# Calculated densities of states near the Fermi level for crystals of four elements

For 8 crystals of four elements, densities of states near the Fermi level were calculated with PBEsol+SOC in GPAW and are given in the table. The crystal structures had been relaxed with r2SCAN beforehand. Mean atomic masses were taken from the formulas and were not a result of the calculations.

| crystal | structure | DOS within 0.2 eV of the Fermi level (states/eV per atom) | mean atomic mass (u) |
|---|---|---|---|
| WMoSi3Ge | Amm2 | 0.100 | 73 |
| PtWMoSi3 | Amm2 | 0.702 | 93 |
| PdWMoSi3 | Amm2 | 0.749 | 78 |
| CoNiPdSi6 | Imm2 | 0.168 | 44 |
| Pd3Pt2IrGe3 | Pm | 0.316 | 124 |
| MgZrInC | P-6m2 | 0.332 | 61 |
| Hf2Ti4CN | P-3m1 | 0.855 | 72 |
| Nb2WMoAs4 | Pmm2 | 0.469 | 96 |

- The density of states near the Fermi level ranged from 0.100 states/eV per atom for WMoSi3Ge to 0.855 states/eV per atom for Hf2Ti4CN.
- In this set, mean atomic mass and density of states near the Fermi level appeared unrelated.
- WMoSi3Ge and Hf2Ti4CN had nearly the same mean atomic mass (73 u and 72 u) but clearly different density of states near the Fermi level: 0.100 states/eV per atom against 0.855 states/eV per atom.